## Calculated maximum zone-centre phonon frequencies without LO shift of crystals that contain silicon

The following table contains calculated values of maximum zone-centre phonon frequencies without LO shift for 14 crystals that contain silicon. The calculations were carried out in SIESTA with optB88-vdW. The column of mean atomic mass was not produced by the calculations. It is simply worked out from the formula.

\begin{tabular}{lrrr}
\hline
crystal & structure & max. phonon at Γ, no LO shift (cm⁻¹) & mean atomic mass (u) \\
\hline
RuSi2 & fluorite & 239.0 & 52.41 \\
SiTe2 & CdI2 type & 290.6 & 94.43 \\
CoMoSi & half-Heusler & 314.8 & 60.99 \\
CoSi2 & fluorite & 316.4 & 38.37 \\
SiSn & wurtzite & 341.6 & 73.40 \\
Ti2SiGe & P-6m2 & 378.4 & 49.11 \\
SrSi2 & P4\_132 & 399.4 & 47.93 \\
Si3Sn & P2\_1/m & 461.4 & 50.74 \\
FeSi & P2\_13 & 470.6 & 41.97 \\
Si3Ge & P2\_1/m & 487.8 & 39.22 \\
Mg4SiPbO8 & F-43m & 712.5 & 32.89 \\
TiSiC2 & R3m & 732.7 & 24.99 \\
HfSiO4 & Cmmm & 838.6 & 45.10 \\
TiSiO4 & Cmmm & 842.5 & 23.32 \\
\hline
\end{tabular}

For TiSiO4, the maximum zone-centre phonon frequency without LO shift is highest in the table, at 842.5 cm⁻¹. For RuSi2, it is lowest, at 239.0 cm⁻¹. In general, the mean atomic mass tends to be lower where the maximum zone-centre phonon frequency without LO shift is higher. This is a tendency, not a strict rule.

An exception to this tendency is formed by Si3Sn and CoSi2. The maximum zone-centre phonon frequency without LO shift of Si3Sn is higher (461.4 cm⁻¹ against 316.4 cm⁻¹), yet its mean atomic mass (50.74 u) is higher than that of CoSi2 (38.37 u). Another exception is seen when SiSn is compared with RuSi2. Although the maximum zone-centre phonon frequency without LO shift of SiSn is higher (341.6 cm⁻¹ versus 239.0 cm⁻¹), the mean atomic mass of SiSn is higher, with 73.40 u against 52.41 u. A mean maximum zone-centre phonon frequency without LO shift of 797.9 cm⁻¹ is found for the 3 crystals that contain oxygen, and one of 403.0 cm⁻¹ for all the others.